Values of minimum direct gaps were calculated for 8 crystals that contain rhodium using HSE06@PBE in GPAW and are tabulated here. Before the present calculations, each structure was relaxed with PBEsol. The column for mean atomic mass is derived from the formula of each crystal and involves no calculation.

```
crystal             mean atomic mass (u)  minimum direct gap (eV)
Cs4AuRhC4 (P-3m1)                   88.0                    1.603
RhAgO2 (R-3m)                       60.7                    2.174
ZnCdRh4O8 (F-43m)                   51.2                    2.395
Rb2LiRhCl6 (P-3m1)                  49.3                    3.427
KRhO2 (R-3m)                        43.5                    3.503
MgRh2O4 (spinel)                    42.0                    2.989
Rb2LiRhF6 (P-3m1)                   39.5                    4.619
K2NaRhF6 (Fm-3m)                    31.8                    4.426
```

Across the table, Rb2LiRhF6 is at the top end of the minimum direct gap range with 4.619 eV, and Cs4AuRhC4 is at the bottom end with 1.603 eV. In general, a higher mean atomic mass goes with a smaller minimum direct gap in this table. Compare Rb2LiRhCl6 and MgRh2O4: the mean atomic mass is 49.3 u for Rb2LiRhCl6 and 42.0 u for MgRh2O4, so Rb2LiRhCl6 has the higher mean atomic mass. Its minimum direct gap is nevertheless larger, at 3.427 eV against 2.989 eV.